The following table contains calculated values: the maximum atomic spin moment and outward shift of the neighbours of 14 silicon vacancies in crystals that contain oxygen, obtained with r2SCAN in the unnamed code.

```
crystal	crystal structure	defect	max. spin moment of an atom (μB)	mean outward shift of neighbours (Å)
SiGe3O8	C2/m	Si vacancy, cell of 47 atoms	0.64	0.13
ScInSi2O7	C2	Si vacancy, cell of 32 atoms	1.00	0.37
HfSiO4	I4_1/amd	Si vacancy, cell of 35 atoms	0.83	0.06
MgZnSiO4	Imma	Si vacancy, cell of 27 atoms	0.42	0.31
LiCrSi2O6	C2/c	Si vacancy, cell of 39 atoms	2.30	0.18
Si3SnO8	C2/m	Si vacancy (site 2 of 2), cell of 47 atoms	0.63	0.11
MgSiO3	R3c	Si vacancy, cell of 39 atoms	0.50	0.22
Lu2Si2O7	P4_12_12	Si vacancy, cell of 43 atoms	0.67	-0.23
SiO2	Ima2	Si vacancy, cell of 47 atoms	0.72	0.10
ZrHfSi2O8	I-4m2	Si vacancy (site 2 of 2), cell of 35 atoms	0.83	0.06
SiGeO4	C2	Si vacancy, cell of 35 atoms	0.67	-0.14
SnSiO4	P-42_1m	Si vacancy, cell of 23 atoms	0.60	0.12
CdSiSnO5	C2/c	Si vacancy, cell of 47 atoms	0.39	-0.05
Si3GeO8	P2/m	Si vacancy (site 1 of 2), cell of 47 atoms	0.48	0.12
```

The maximum atomic spin moment ranges from 0.39 μB for the Si vacancy in CdSiSnO5 to 2.30 μB for the Si vacancy in LiCrSi2O6. Sorting the crystals by outward shift of the neighbours gives no recognizable order in the maximum atomic spin moment.